Here we look at 12 crystals of two elements. Their minimum optical phonon frequency and density, as listed below, are results of calculations with MACE-MPA-0+D3(BJ), performed in MACE. The column of mean atomic masses requires no calculation of this kind, since it is determined by the formula alone.

```
crystal             min. optical phonon at Γ (cm⁻¹)  density (g/cm³)  mean atomic mass (u)
Sc2O3 (C2/m)                                  94.78             3.79                  27.6
CuCl (wurtzite)                               28.97             4.36                  49.5
Al4C3 (R-3m)                                 162.72             3.00                  20.6
HgSe (P3_221)                                 27.12             8.82                 139.8
AsCl3 (R-3)                                   31.57             2.28                  45.3
Al2O3 (R-3c)                                 297.59             3.95                  20.4
Pd3Sn (Cu3Au type)                           117.42            11.33                 109.5
BeF2 (P3_121)                                 90.67             2.21                  15.7
MgO (wurtzite)                               182.04             2.84                  20.2
MgSe (P6_3mc)                                 41.46             3.29                  51.6
WS2 (P6_3/mmc)                                21.86             7.65                  82.7
Si3N4 (P6_3/m)                               173.37             3.20                  20.0
```

Of the crystals in the table, Al2O3 has the highest minimum optical phonon frequency, 297.59 cm⁻¹, and WS2 has the lowest, 21.86 cm⁻¹. When we compare minimum optical phonon frequency and mean atomic mass, we find that they tend to move in opposite directions: a higher minimum optical phonon frequency mostly goes with a lower mean atomic mass. Not every crystal fits this picture. For Pd3Sn the minimum optical phonon frequency is 117.42 cm⁻¹, which is higher than the 31.57 cm⁻¹ of AsCl3, but for AsCl3 the mean atomic mass is 45.3 u, and that of Pd3Sn, 109.5 u, is higher. If we separate the 3 crystals that contain oxygen from the rest, we find an average minimum optical phonon frequency of 191.47 cm⁻¹ for this group and 77.24 cm⁻¹ for the remaining crystals.